Below are calculated Fermi velocity and elastic constant C44 for 11 crystals that contain cobalt. The values come from PBEsol calculations run in VASP.

| crystal | structure | mean Fermi velocity (×10⁵ m/s) | C44 (GPa) |
|---|---|---|---|
| CdCoO2 | P4/mmm | 1.0 | 37.53 |
| Co2NF | P-4m2 | 1.9 | 5.12 |
| FeCoNi | P3m1 | 2.4 | 48.70 |
| TaCo | CsCl type | 2.6 | 69.07 |
| TaCoW2 | F-43m | 2.8 | 115.02 |
| NbAlCoRu | P4mm | 2.9 | 73.96 |
| CoNiPt | I4mm | 3.2 | 146.80 |
| TaAlCoCu | P4mm | 3.6 | 131.16 |
| Ga2CoRu | Heusler | 5.4 | 108.12 |
| LiGa2Co | Heusler | 5.8 | 103.76 |
| MnCoRhGe | F-43m | 5.9 | 109.90 |

Of all entries, the Fermi velocity is highest for MnCoRhGe, at 5.9 ×10⁵ m/s, and lowest for CdCoO2, at 1.0 ×10⁵ m/s. Across the table, Fermi velocity and elastic constant C44 largely rise together. LiGa2Co and TaCoW2 do not follow this: LiGa2Co has the higher Fermi velocity (5.8 ×10⁵ m/s against 2.8 ×10⁵ m/s), but its elastic constant C44 is lower (103.76 GPa against 115.02 GPa). MnCoRhGe versus CoNiPt is a further counterexample: the Fermi velocity is higher for MnCoRhGe (5.9 ×10⁵ m/s against 3.2 ×10⁵ m/s), whereas the elastic constant C44 is lower for MnCoRhGe (109.90 GPa against 146.80 GPa).